# Computed density of states near the Fermi level and substitution energy, bromine-doped crystals

Calculated values of density of states near the Fermi level and substitution energy follow for 10 bromine-doped crystals. Method: r2SCAN. Program: unnamed code.

| crystal | crystal structure | defect | DOS within 0.4 eV of the Fermi level (states/eV per atom) | substitution energy (eV) |
|---|---|---|---|---|
| Ni3Se4 | C2/m | Br-doped, cell of 28 atoms | 0.624 | 0.2 |
| RuO2 | P4_2/mnm | Br-doped, cell of 24 atoms | 0.602 | 4.0 |
| Hf5Te4 | I4/m | Br-doped, cell of 27 atoms | 0.520 | 0.8 |
| PdTe | NiAs type | Br-doped, cell of 32 atoms | 0.517 | 0.1 |
| Nb3Se4 | P6_3/m | Br-doped, cell of 42 atoms | 0.391 | 0.9 |
| NaSc2AgTe4 | P4/mmm | Br-doped, cell of 32 atoms | 0.254 | −0.3 |
| MoP2 | Cmc2_1 | Br-doped, cell of 36 atoms | 0.202 | 2.3 |
| HfC | rock salt | Br-doped, cell of 32 atoms | 0.190 | 2.7 |
| Cu2GeS3 | Imm2 | Br-doped, cell of 30 atoms | 0.187 | 1.0 |
| CuAsS | Pnma | Br-doped, cell of 24 atoms | 0.182 | 0.8 |

The lowest density of states near the Fermi level is that of Br-doped CuAsS, 0.182 states/eV per atom. The highest is that of Br-doped Ni3Se4, 0.624 states/eV per atom. Knowing the density of states near the Fermi level of a crystal in this table says little about its substitution energy. Each defect is neutral, and its energy assumes that atoms come from or go to the pure elements.